## Elastic constant C11, elastic constant C33 and lattice parameter a of crystals of space group P-3m1 that contain boron

This table holds 9 crystals of space group P-3m1 that contain boron. The elastic constant C11, elastic constant C33 and lattice parameter a shown for each were calculated with MACE-MPA-0 in MACE.

```
crystal     C11 (GPa)  C33 (GPa)  a (Å)
ZrTa2B3         430.9     376.96   3.31
Ta3Nb3B4C2      541.2     525.30   3.23
Hf4Cr2BN        172.7     154.85   3.22
Hf4Ru2BN        199.9     299.78   3.22
Ti4In2BO        178.4     247.09   3.19
Hf4W2BN         165.0     258.21   3.13
NbV2B2C         464.5     436.43   3.09
WMoB4           607.0     597.51   3.01
LiAgB2C2        410.1      64.62   2.75
```

The largest lattice parameter a in the table belongs to ZrTa2B3 (3.31 Å), the smallest to LiAgB2C2 (2.75 Å). Elastic constant C33 does not follow lattice parameter a here in any way I can make out. The lattice parameter a of Ta3Nb3B4C2 (3.23 Å) is close to that of Hf4Cr2BN (3.22 Å). Their elastic constants C33, 525.30 GPa and 154.85 GPa, differ clearly.